Consider the following 8 crystals that contain tungsten. Their volume per atom, density and formation energy were calculated using VASP 6.6.1 at the PBE level, and the results are given in the table. The mean atomic mass is simply worked out from the formula, and so stands apart from the calculated values.

```json
[
  {"crystal": "TiV2WO8", "structure": "C2/m", "volume per atom (Å³)": 10.7, "density (g/cm³)": 6.0, "mean atomic mass (u)": 38.47, "formation energy (eV/atom)": -2.43},
  {"crystal": "CrAl10W", "structure": "P312", "volume per atom (Å³)": 15.1, "density (g/cm³)": 4.6, "mean atomic mass (u)": 42.14, "formation energy (eV/atom)": -0.13},
  {"crystal": "HfNb2WO8", "structure": "Pmmm", "volume per atom (Å³)": 12.2, "density (g/cm³)": 7.7, "mean atomic mass (u)": 56.34, "formation energy (eV/atom)": -2.48},
  {"crystal": "Zn3WS6", "structure": "Fm-3m", "volume per atom (Å³)": 21.4, "density (g/cm³)": 4.4, "mean atomic mass (u)": 57.23, "formation energy (eV/atom)": 0.27},
  {"crystal": "W5Si9Ge", "structure": "Fmm2", "volume per atom (Å³)": 13.9, "density (g/cm³)": 9.9, "mean atomic mass (u)": 82.97, "formation energy (eV/atom)": -0.28},
  {"crystal": "VWSi", "structure": "I4mm", "volume per atom (Å³)": 14.0, "density (g/cm³)": 10.4, "mean atomic mass (u)": 87.62, "formation energy (eV/atom)": -0.21},
  {"crystal": "BaWGe", "structure": "P4/nmm", "volume per atom (Å³)": 29.5, "density (g/cm³)": 7.4, "mean atomic mass (u)": 131.27, "formation energy (eV/atom)": -0.13},
  {"crystal": "TaWSb2", "structure": "P-6m2", "volume per atom (Å³)": 20.7, "density (g/cm³)": 12.2, "mean atomic mass (u)": 152.08, "formation energy (eV/atom)": 0.41}
]
```

- The formation energy and the volume per atom broadly rise together: the crystals with a higher formation energy are, for the most part, those with a larger volume per atom.
- Compare TaWSb2 with BaWGe. The formation energy of TaWSb2 is higher (0.41 eV/atom against -0.13 eV/atom), while its volume per atom is smaller (20.7 Å³ against 29.5 Å³).
- The largest volume per atom in the table belongs to BaWGe, at 29.5 Å³, and the smallest to TiV2WO8, at 10.7 Å³.